The table lists defect formation energy and maximum shift of a host atom for 8 point defects in crystals that contain platinum. We compute all values with PET-MAD-S 1.6 in UPET.

| crystal | crystal structure | defect | defect formation energy (eV) | max. shift of a host atom (Å) |
|---|---|---|---|---|
| AlPt | P2_13 | Al-on-Pt antisite, cell of 32 atoms | 4.115 | 0.180 |
| CaZrPt6B | P4mm | Ca vacancy, cell of 35 atoms | 3.998 | 0.176 |
| Ni3Pt3Sb2 | P-4m2 | Sb vacancy (next to 4 Ni and 8 Pt), cell of 31 atoms | 0.848 | 0.079 |
| AlAuPt10P2 | Pmmm | Au-on-Pt antisite (11-fold site), cell of 28 atoms | 0.837 | 0.095 |
| TiPd2PtSi4 | Pm | Pd-on-Ti antisite, cell of 32 atoms | 0.808 | 0.177 |
| Au3Pt5 | I4/mmm | Au vacancy (next to 4 Au and 8 Pt), cell of 31 atoms | 0.598 | 0.100 |
| Cu4Pt | Immm | Pt-on-Cu antisite (next to 8 Cu and 4 Pt), cell of 35 atoms | 0.302 | 0.067 |
| Ni3PtSi4 | R3 | Pt-on-Si antisite (next to 6 Ni, 1 Pt and 6 Si), cell of 32 atoms | -1.432 | 0.226 |

Comparing the defect formation energy with the maximum shift of a host atom across the table reveals no clear pattern. Among these crystals, the Al-on-Pt antisite in AlPt shows the highest defect formation energy (4.115 eV), while the Pt-on-Si antisite in Ni3PtSi4 shows the lowest (-1.432 eV).

All defects here are neutral. Their energies assume that atoms are exchanged with the pure elements.